Band gap and effective electron mass of crystals that contain germanium

These 10 crystals that contain germanium are listed with their band gap and effective electron mass, which we calculated with PBE in GPAW 26.7.0. Structure relaxation was done first, with PBEsol, and the values here build on those structures.

```
crystal     structure  band gap (eV)  electron mass (mₑ)
Si2GeO6            C2            4.8                0.53
Hf2SiGeO8          C2            4.6                0.69
HfSi4GeN8          P1            2.5                0.62
SiGe3O8          Immm            2.3                0.28
Hf2GeSnO8        Immm            2.1                0.34
TaAlGe2O6       Fm-3m            2.1                0.28
SiGeSnN4   I2_12_12_1            1.7                0.24
ZnAl2GeN4          Pm            1.6                0.24
CdGeH2O4           Pm            1.4                0.26
In4GeO8          C2/m            1.2                0.21
```

Sort by band gap and the effective electron mass mostly climbs along, though a few crystals step out of line. Take SiGe3O8 and Hf2GeSnO8: the band gap is larger for SiGe3O8 (2.3 eV against 2.1 eV), but the effective electron mass is smaller (0.28 mₑ against 0.34 mₑ). Hf2SiGeO8 has the largest effective electron mass in the table, 0.69 mₑ, while In4GeO8 has the smallest, 0.21 mₑ. Split the table: the 3 crystals that contain hafnium average 0.55 mₑ in effective electron mass, the remaining ones 0.29 mₑ.

Band gaps from PBE are usually smaller than measured ones.